# Calculated effective electron mass and minimum direct gap of crystals that contain tantalum

Calculations with mBJ in VASP yielded the effective electron mass and minimum direct gap of 6 crystals that contain tantalum, which are listed below. The crystal structures had previously been relaxed with HSE06. Only the mean atomic mass is taken directly from the formula rather than from the calculations.

```
crystal	structure	electron mass (mₑ)	minimum direct gap (eV)	mean atomic mass (u)
CaTaNO2	P4mm	0.72	3.502	53.41
Ba2TaAlO6	Fm-3m	1.07	4.805	57.86
LuScTa2O8	I-4m2	1.56	5.028	59.15
SrTaNO2	P4mm	0.62	2.832	62.91
Ta2O5	C2/m	0.90	4.724	63.13
BaTaNO2	P4mm	0.63	2.819	72.86
```

The effective electron mass is largest for LuScTa2O8 (1.56 mₑ) and smallest for SrTaNO2 (0.62 mₑ). The data suggest that the minimum direct gap is generally larger in crystals whose effective electron mass is larger.

One departure from the trend involves BaTaNO2 and SrTaNO2: BaTaNO2 has the larger effective electron mass of the two (0.63 mₑ versus 0.62 mₑ) but the smaller minimum direct gap (2.819 eV versus 2.832 eV). Averaged over the 3 crystals that contain nitrogen, the effective electron mass is 0.66 mₑ, and over the others 1.18 mₑ. Replacing one element by the next member of its group does not shift the effective electron mass in a single direction: CaTaNO2 0.72 mₑ, SrTaNO2 0.62 mₑ, BaTaNO2 0.63 mₑ.